Mean nearest-neighbour distance and density of selected crystals that contain carbon

The table lists the mean nearest-neighbour distance and density of 10 crystals that contain carbon, calculated with PET-OMAD-S in UPET. The mean atomic mass is not a calculated result. It follows from the formula.

| crystal | structure | mean atomic mass (u) | mean nearest-neighbour distance (Å) | density (g/cm³) |
|---|---|---|---|---|
| Hf3WC4 | P4/mmm | 95.9 | 2.224 | 13.7 |
| HfTaCN | Pmn2_1 | 96.4 | 2.223 | 13.9 |
| SnCO4 | I-4 | 32.5 | 1.492 | 4.3 |
| Zr2C | R-3m | 64.8 | 2.277 | 6.4 |
| Nb3VC2 | P3m1 | 58.9 | 2.132 | 7.5 |
| Ti2SiC | Pmmn | 34.0 | 2.168 | 4.4 |
| TaV2MoC4 | C2/m | 53.4 | 2.075 | 9.1 |
| NbWC2 | P-6m2 | 75.2 | 2.205 | 11.6 |
| HfW5CN5 | P3m1 | 98.3 | 2.132 | 15.5 |
| TaNbCN | R3m | 75.0 | 2.175 | 11.5 |

The extremes of density are HfW5CN5 with 15.5 g/cm³ and SnCO4 with 4.3 g/cm³. There is a general tendency for the density to increase with the mean atomic mass. Zr2C and TaV2MoC4 go against this: Zr2C has the higher mean atomic mass (64.8 u against 53.4 u), yet its density is lower (6.4 g/cm³ against 9.1 g/cm³). Why is Zr2C less dense than TaV2MoC4 when its atoms are heavier? They take up more room, 16.9 Å³ per atom compared with 9.7 Å³. Averaged over the 3 crystals that contain hafnium, the density is 14.4 g/cm³, against 7.8 g/cm³ for the rest.